**Computed elastic constant C12 and birefringence for a set of crystals of two elements**

For 10 crystals of two elements, the elastic constant C12 and birefringence were computed with r2SCAN. The program used was the unnamed code. The table summarises the results.

| crystal | structure | C12 (GPa) | birefringence, extraordinary less ordinary index |
|---|---|---|---|
| HfO2 | P4_2/nmc | 247.18 | -0.1113 |
| TiO2 | P4_2/mnm | 198.32 | 0.2294 |
| Al2O3 | R-3c | 163.10 | -0.0089 |
| AlN | zinc blende | 161.57 | 0.0000 |
| La2O3 | P-3m1 | 127.04 | -0.0280 |
| MgO | wurtzite | 104.43 | 0.0252 |
| AlP | wurtzite | 61.52 | 0.0550 |
| AlSb | zinc blende | 40.54 | 0.0000 |
| RbF | rock salt | 13.01 | 0.0000 |
| BaTe | rock salt | 9.59 | 0.0000 |

Among these crystals, the birefringence is highest for TiO2 and lowest for HfO2, with values of 0.2294 and -0.1113 respectively. We find no clear connection between elastic constant C12 and birefringence among these crystals.